For 6 crystals that contain gallium, I ran PBEsol calculations in the unnamed plane-wave code and collected the band gap and mean nearest-neighbour distance in the table below.

<table>
<tr><th>crystal</th><th>structure</th><th>band gap (eV)</th><th>mean nearest-neighbour distance (Å)</th></tr>
<tr><td>Al2GaSb2P</td><td>Cm</td><td>0.7</td><td>2.466</td></tr>
<tr><td>AlGa5As5P</td><td>P3m1</td><td>0.6</td><td>2.424</td></tr>
<tr><td>Ga2SbP</td><td>Pm</td><td>0.2</td><td>2.429</td></tr>
<tr><td>Ga2In2Bi2SbAs</td><td>R3m</td><td>0.0</td><td>2.695</td></tr>
<tr><td>GaIn3Sb3P</td><td>Pmm2</td><td>0.0</td><td>2.671</td></tr>
<tr><td>Ga3Pt2</td><td>P-3m1</td><td>0.0</td><td>2.523</td></tr>
</table>

AlGa5As5P and Ga2SbP have nearly the same mean nearest-neighbour distance (2.424 Å and 2.429 Å), but clearly different band gaps: 0.6 eV and 0.2 eV. There is a tendency for the band gap to be smaller where the mean nearest-neighbour distance is larger. The trend breaks for Al2GaSb2P and AlGa5As5P. Although Al2GaSb2P has the larger mean nearest-neighbour distance of the two (2.466 Å and 2.424 Å), its band gap is larger, at 0.7 eV against 0.6 eV.